The table below lists the density, mean nearest-neighbour distance and formation energy of 18 crystals of space group P2_1/m, calculated with MACE-MPA-0 in MACE.

| crystal | density (g/cm³) | mean nearest-neighbour distance (Å) | formation energy (eV/atom) |
|---|---|---|---|
| YCdBrO2 | 4.77 | 2.327 | -2.26 |
| LaAsO3 | 5.95 | 1.946 | -2.60 |
| Ni3PdSiGe | 8.61 | 2.364 | -0.43 |
| HfTiSiGe | 8.20 | 2.577 | -0.71 |
| Th2P2SeS | 7.98 | 2.849 | -1.50 |
| Na2SnSbCO7 | 3.66 | 1.818 | -1.67 |
| Hf2GeN4 | 7.81 | 1.953 | -1.06 |
| CsPH2O4 | 3.10 | 1.484 | -2.01 |
| Na2SnAsCO7 | 3.33 | 1.718 | -1.68 |
| HfSiO4 | 6.89 | 1.743 | -3.16 |
| Ti2NiIrSi2 | 7.97 | 2.426 | -0.93 |
| Al6S7 | 2.66 | 2.404 | -0.81 |
| PtIrSi2 | 12.38 | 2.426 | -0.72 |
| Na2SnPCO7 | 3.10 | 1.647 | -2.00 |
| Mg3ZnO4 | 4.30 | 2.123 | -2.49 |
| LaHO2 | 5.19 | 1.699 | -2.77 |
| Mo2SbS2 | 6.52 | 2.472 | -0.53 |
| CsAsH2O4 | 3.41 | 1.508 | -1.53 |

The highest density in the table belongs to PtIrSi2, with 12.38 g/cm³. The lowest belongs to Al6S7, with 2.66 g/cm³. As a rule, though not without exception, a crystal with a higher density also has a larger mean nearest-neighbour distance. The trend does not hold for every pair. LaHO2 has the higher density (5.19 g/cm³ against 2.66 g/cm³), yet its mean nearest-neighbour distance is smaller than that of Al6S7 (1.699 Å against 2.404 Å). The series Na2SnPCO7 3.10 g/cm³, Na2SnAsCO7 3.33 g/cm³, Na2SnSbCO7 3.66 g/cm³ varies only one element down a group of the periodic table. The density rises at every step. Averaged over the 5 crystals that contain silicon, the density is 8.81 g/cm³, compared with 4.75 g/cm³ for the remaining crystals.